# Calculated band gap, surface energy, mean nearest-neighbour distance and ionisation energy of films with (10-11) faces

The table lists band gap, surface energy, mean nearest-neighbour distance and ionisation energy for 11 films with (10-11) faces, all calculated with PBE in GPAW.

| crystal | crystal structure | film | band gap (eV) | surface energy (J/m²) | mean nearest-neighbour distance (Å) | ionisation energy (eV) |
|---|---|---|---|---|---|---|
| B6P(10-11) | R-3m | 9.5 Å | 0.0 | 3.24 | 1.756 | 5.763 |
| GeO2(10-11) | P3_221 | 10.5 Å | 1.0 | 1.23 | 1.765 | 7.588 |
| MgSiO3(10-11) | R-3 | 7.9 Å | 3.1 | 1.58 | 1.788 | 5.515 |
| TiO2(10-11) | P3_121 | 7.8 Å | 3.4 | 0.32 | 1.821 | 7.866 |
| Al2O3(10-11) | R-3c | 6.0 Å | 4.8 | 1.12 | 1.831 | 8.109 |
| Sc2O3(10-11) | R-3c | 8.9 Å | 3.5 | 1.65 | 2.000 | 5.717 |
| ZnSnO3(10-11) | R-3 | 8.9 Å | 1.3 | 1.46 | 2.004 | 6.836 |
| In2S3(10-11) | R-3c | 11.0 Å | 0.9 | 0.30 | 2.513 | 6.322 |
| Li3Bi(10-11) | P6_3/mmc | 11.2 Å | 0.6 | 0.61 | 2.731 | 3.261 |
| BaCd2As2(10-11) | P-3m1 | 10.6 Å | 0.5 | 0.31 | 2.834 | 3.693 |
| BaCd2Sb2(10-11) | P-3m1 | 3.7 Å | 0.7 | 0.32 | 2.981 | 3.934 |

The mean nearest-neighbour distance is largest for BaCd2Sb2(10-11) (2.981 Å) and smallest for B6P(10-11) (1.756 Å). On the whole, the crystals with a higher surface energy are those with a smaller mean nearest-neighbour distance, with some exceptions. Sc2O3(10-11) runs against this: its surface energy is higher than that of GeO2(10-11) (1.65 J/m² against 1.23 J/m²), yet its mean nearest-neighbour distance, 2.000 Å, is larger than the 1.765 Å of GeO2(10-11). Likewise, ZnSnO3(10-11) has a higher surface energy than TiO2(10-11) (1.46 J/m² vs. 0.32 J/m²), and still the mean nearest-neighbour distance of ZnSnO3(10-11), 2.004 Å, is larger than that of TiO2(10-11), 1.821 Å.